Calculated mean nearest-neighbour distance and lattice parameter c of crystals of space group R-3c

The table below lists the mean nearest-neighbour distance and lattice parameter c of 11 crystals of space group R-3c, all calculated with PBE+D3(BJ) in SIESTA.

| crystal | mean nearest-neighbour distance (Å) | c (Å) |
|---|---|---|
| CaGeO3 | 1.86 | 16.25 |
| CaSiO3 | 1.75 | 16.31 |
| CdCO3 | 1.51 | 16.20 |
| Ga2O3 | 1.95 | 13.54 |
| Al2O3 | 1.87 | 13.02 |
| AlInO3 | 1.96 | 12.89 |
| AlGaO3 | 1.86 | 13.03 |
| NaNO3 | 1.50 | 16.45 |
| LaAlO3 | 2.03 | 13.13 |
| CaCO3 | 1.52 | 17.00 |
| ZnCO3 | 1.47 | 14.93 |

If we order the crystals by mean nearest-neighbour distance, the lattice parameter c mostly falls along the list. Check CaSiO3 and ZnCO3 for yourself. CaSiO3 has the larger mean nearest-neighbour distance (1.75 Å, against 1.47 Å for ZnCO3), yet its lattice parameter c (16.31 Å) is larger than that of ZnCO3 (14.93 Å). The mean nearest-neighbour distance ranges from 1.47 Å for ZnCO3 up to 2.03 Å for LaAlO3.